## A table of lattice parameters a for crystals of space group P-6m2 that contain molybdenum

We calculated the lattice parameters a of 9 crystals of space group P-6m2 that contain molybdenum with GFN1-xTB, using tblite, and collected the results in the table. Mean atomic masses were taken from the formulas, not from the calculations.

| crystal | a (Å) | mean atomic mass (u) |
|---|---|---|
| W3MoSe8 | 3.30 | 107 |
| TiWMo2Se8 | 3.37 | 88 |
| TaMo3S8 | 3.27 | 60 |
| TaW2MoS8 | 3.22 | 75 |
| Ru9Mo | 2.76 | 101 |
| W3MoSe4S4 | 3.25 | 91 |
| WMo3Se8 | 3.36 | 92 |
| W3MoS8 | 3.21 | 75 |
| NbMoS4 | 3.25 | 53 |

In this table, lattice parameter a and mean atomic mass show no clear relation. The lattice parameter a ranges from 2.76 Å for Ru9Mo up to 3.37 Å for TiWMo2Se8. Some of these crystals exist only on paper, and calculations like these do not show which of them can be made.